The table lists the maximum atomic spin moment, Fermi velocity and volume per atom of 9 crystals that contain cobalt, calculated with PBEsol in Quantum ESPRESSO 7.5.

| crystal | structure | max. spin moment of an atom (μB) | mean Fermi velocity (×10⁵ m/s) | volume per atom (Å³) |
|---|---|---|---|---|
| CoAg | P3m1 | 1.78 | 4.9 | 13.7 |
| CoCu2Ag | R3m | 1.77 | 4.1 | 12.6 |
| Al3Co | P-6m2 | 0.46 | 4.0 | 14.0 |
| FeCo3 | Pmmm | 2.50 | 3.2 | 10.6 |
| Co3Ag | Pmmm | 1.76 | 2.8 | 12.1 |
| TiAlCo2 | P4/mmm | 0.37 | 2.8 | 11.9 |
| CoNi2Pt | Pmmm | 1.89 | 2.7 | 11.7 |
| FeCo2Ni | P-6m2 | 2.28 | 2.6 | 10.6 |
| GaCoNiCu | F-43m | 0.84 | 2.3 | 11.3 |

The Fermi velocity and the volume per atom mostly rise together across the table. Compared with CoNi2Pt, FeCo3 has the higher Fermi velocity (3.2 ×10⁵ m/s against 2.7 ×10⁵ m/s) and still the smaller volume per atom (10.6 Å³ against 11.7 Å³). Crystals that contain nickel, 3 in number, average 2.5 ×10⁵ m/s in Fermi velocity. The remaining ones average 3.6 ×10⁵ m/s. The Fermi velocity ranges from 2.3 ×10⁵ m/s for GaCoNiCu to 4.9 ×10⁵ m/s for CoAg.